For 15 crystals of space group R3m, the table lists minimum optical phonon frequency, bulk modulus and elastic constant C13 as calculated at the PET-OMAD-S level in UPET 0.3.1.

| crystal | min. optical phonon at Γ (cm⁻¹) | bulk modulus (GPa) | C13 (GPa) |
|---|---|---|---|
| NiS | 160 | 143 | 110 |
| TaNb2WP4 | 75 | 177 | 121 |
| K4ZnBiAs | 21 | 13 | 7 |
| Ga4BAs5 | 44 | 73 | 37 |
| GaCdSbSe | 37 | 48 | 29 |
| Cd5Te4Se | 21 | 41 | 28 |
| In3AgAu2 | 27 | 74 | 64 |
| Be3CdSe3S | 81 | 72 | 45 |
| In4Sb2AsP | 28 | 48 | 30 |
| AlIn6Sb7 | 21 | 44 | 26 |
| ZnAlSbTe | 47 | 49 | 26 |
| LuScBiSb | 85 | 56 | 49 |
| CdHg4Te4Se | 14 | 42 | 29 |
| Li4Al2CdPd | 78 | 56 | 23 |
| TaZnSb2 | 14 | 44 | 57 |

I see a general tendency for bulk modulus and elastic constant C13 to increase together. Li4Al2CdPd goes against this. Its bulk modulus is higher than that of TaZnSb2 (56 GPa against 44 GPa), yet its elastic constant C13 is lower (23 GPa against 57 GPa). The elastic constant C13 ranges from 7 GPa for K4ZnBiAs to 121 GPa for TaNb2WP4.